# Minimum optical phonon frequency, Poisson's ratio, shear modulus and longitudinal speed of sound across a set of crystals of four elements

The table lists the minimum optical phonon frequency, Poisson's ratio, shear modulus and longitudinal speed of sound of 10 crystals of four elements, all calculated with PBE+D3(BJ) in SIESTA.

```
crystal	min. optical phonon at Γ (cm⁻¹)	Poisson's ratio	shear modulus (GPa)	longitudinal speed of sound (km/s)
KAgGeF6 (F-43m)	-51	0.3848	9.9	3.87
KSr2AsCl2 (P-6m2)	50	0.2890	14.2	3.86
RbLuAsI (R3m)	59	0.2577	17.9	3.08
AlGa2In2Sb5 (Imm2)	37	0.2685	25.1	3.88
Ba2LaSbO6 (C2/m)	50	0.3743	32.0	5.01
Ga4SbAsP2 (P-42m)	64	0.2406	41.6	5.05
InBAsP (R3m)	70	0.2594	45.8	5.36
InBSbP (R3m)	66	0.2449	46.1	5.09
Sr2InSbO6 (P4/mmm)	-28	0.3052	56.0	5.81
AlGaIn2O6 (P-6m2)	85	0.3070	76.4	6.75
```

The highest shear modulus belongs to AlGaIn2O6, at 76.4 GPa, and the lowest shear modulus to KAgGeF6, at 9.9 GPa. A higher longitudinal speed of sound usually comes with a higher shear modulus here, with some exceptions. The trend fails for KAgGeF6 and RbLuAsI. KAgGeF6 leads in longitudinal speed of sound, 3.87 km/s to 3.08 km/s, and yet its shear modulus of 9.9 GPa is lower than the 17.9 GPa of RbLuAsI. Negative values in the phonon column are how imaginary frequencies are listed. Any such value means the structure is unstable in this form.